**Results for crystals of two elements: Fermi velocity and degree of spin polarisation near the Fermi level**

The table below lists the Fermi velocity and degree of spin polarisation near the Fermi level of 10 crystals of two elements, as calculated with WC in Elk 10.4.9. A prior relaxation with PBEsol provided the crystal structures on which these calculations are based. The mean atomic mass is taken from the chemical formula and does not depend on the calculations.

| crystal | structure | mean atomic mass (u) | mean Fermi velocity (×10⁵ m/s) | degree of spin polarisation (%) |
|---|---|---|---|---|
| MnAl2 | fluorite | 36.30 | 4.25 | 38 |
| CrTe | NiAs type | 89.80 | 3.63 | 42 |
| CoSi | CsCl type | 43.51 | 2.54 | 54 |
| FePd | P4/mmm | 81.13 | 4.84 | 56 |
| CoCu2 | fluorite | 62.01 | 1.54 | 77 |
| CoPt | CsCl type | 127.01 | 2.33 | 80 |
| MnCo | CsCl type | 56.94 | 3.17 | 81 |
| PrO | rock salt | 78.45 | 0.99 | 82 |
| FeO | rock salt | 35.92 | 3.12 | 91 |
| SmH2 | fluorite | 50.79 | 0.47 | 95 |

Among all entries, SmH2 shows the highest degree of spin polarisation near the Fermi level and MnAl2 the lowest degree of spin polarisation near the Fermi level, with values of 95 % and 38 % respectively. Comparing the columns shows that a lower Fermi velocity mostly accompanies a higher degree of spin polarisation near the Fermi level, even if the pattern has exceptions.

The comparison between FeO and CoCu2 departs from this pattern, since FeO has the higher degree of spin polarisation near the Fermi level, 91 % against 77 %, while its Fermi velocity is higher, 3.12 ×10⁵ m/s against 1.54 ×10⁵ m/s. With degree of spin polarisation near the Fermi level values of 81 % and 82 %, MnCo and PrO are close in this respect, but their Fermi velocity values of 3.17 ×10⁵ m/s and 0.99 ×10⁵ m/s set them clearly apart.